**Crystals of space group R-3, computed band gaps**

Calculated band gaps for 10 crystals of space group R-3 follow. Method: PBE, program: CP2K. Geometry came from a prior PBEsol relaxation. Mean atomic mass is not a calculated result. It follows from the formula. PBE usually underestimates band gaps compared with measurement.

```
crystal,mean atomic mass (u),band gap (eV)
Zr2Te3,113.05,0.00
Li2NbSbO6,32.45,2.77
AgPS2,50.74,1.49
Li8PbO6,23.91,2.74
CsBiF6,56.98,3.05
LiNbO3,29.57,3.97
Ir3WO8,74.04,0.00
Li2NbOsO6,39.30,0.00
Mo6SnS8,63.39,0.00
LiMo6Se8,80.96,0.00
```

The table shows band gap falling as mean atomic mass rises. Crystals with a higher mean atomic mass mostly have a smaller band gap. The tendency does not hold for CsBiF6 and Li8PbO6. Despite a higher mean atomic mass (56.98 u against 23.91 u), CsBiF6 has a larger band gap, 3.05 eV against 2.74 eV.